The table lists the surface energy and density of states near the Fermi level of 14 films that contain gold, calculated with PBE in GPAW.

| crystal | crystal structure | film | surface energy (J/m²) | DOS within 0.2 eV of the Fermi level (states/eV per atom) |
|---|---|---|---|---|
| CoAuAs2(10-10) | P-3m1 | 13.3 Å | 0.519 | 0.60 |
| AuPdSn2(11-20) | P-3m1 | 4.2 Å | 0.616 | 0.40 |
| CoAuSi2(010) | Pmc2_1 | 18.1 Å | 1.331 | 0.52 |
| InAu(110) | P4/mmm | 10.7 Å | 0.323 | 0.33 |
| CoAuAs2S2(100) | P2_1 | 17.6 Å | 0.355 | 0.52 |
| CuAu(010) | C2/m | 13.7 Å | 1.092 | 0.35 |
| Cu2AuSn(100) | Ama2 | 6.7 Å | 0.790 | 0.46 |
| CuAuSnBi(11-20) | P3m1 | 4.4 Å | 0.458 | 0.36 |
| CuAgAu2Sn2(100) | Immm | 4.1 Å | 0.599 | 0.35 |
| InAu2BiSb2(11-20) | R3m | 9.3 Å | 0.435 | 0.39 |
| AgAu(10-10) | R-3m | 4.2 Å | 0.790 | 0.31 |
| CuAuSn2(010) | Imm2 | 10.7 Å | 0.900 | 0.54 |
| InAu3(100) | Pmmn | 9.6 Å | 0.629 | 0.44 |
| HfCdAu2Sn2(11-20) | R3m | 9.2 Å | 0.918 | 0.57 |

The density of states near the Fermi level and the surface energy show no clear relation in this table. A mean surface energy of 0.462 J/m² is found for the 3 crystals that contain indium, and one of 0.761 J/m² for the others. Looking at the surface energy column, the highest value belongs to CoAuSi2(010) (1.331 J/m²) and the lowest to InAu(110) (0.323 J/m²).